## On the band gaps of crystals that contain arsenic

We consider here 12 crystals that contain arsenic, whose band gaps were computed with PW91 in PySCF 2.15.1 and are listed in the table that follows. The geometries used here are those obtained from an earlier relaxation with PBE. The mean atomic mass requires no calculation, being determined by the composition.

| crystal | structure | band gap (eV) | mean atomic mass (u) |
|---|---|---|---|
| ScAs | rock salt | 0.00 | 59.94 |
| ErAs | rock salt | 0.00 | 121.09 |
| YAs | rock salt | 0.00 | 81.91 |
| In2Au2SbAs2P | Pmm2 | 0.00 | 115.77 |
| EuSnAsN | P3m1 | 0.00 | 89.90 |
| Al6Sb3As2P | P31m | 0.25 | 59.00 |
| Al2SbAs | P3m1 | 0.26 | 62.66 |
| Al4BiAs3 | P-4m2 | 0.61 | 67.71 |
| Al4SbAs2P | Pm | 0.72 | 51.31 |
| AlAs | zinc blende | 1.55 | 50.95 |
| Al2AsP | Pmc2_1 | 1.77 | 39.96 |
| Al2AsP | P3m1 | 1.81 | 39.96 |

A mean band gap of 1.00 eV is found for the 7 crystals that contain aluminium, and one of 0.00 eV for the remaining crystals. There is a general tendency for the mean atomic mass to be lower in those crystals whose band gap is larger. Compare Al4BiAs3 with ScAs: the band gap is larger for Al4BiAs3 (0.61 eV, against 0.00 eV), whereas the mean atomic mass is higher (67.71 u, against 59.94 u).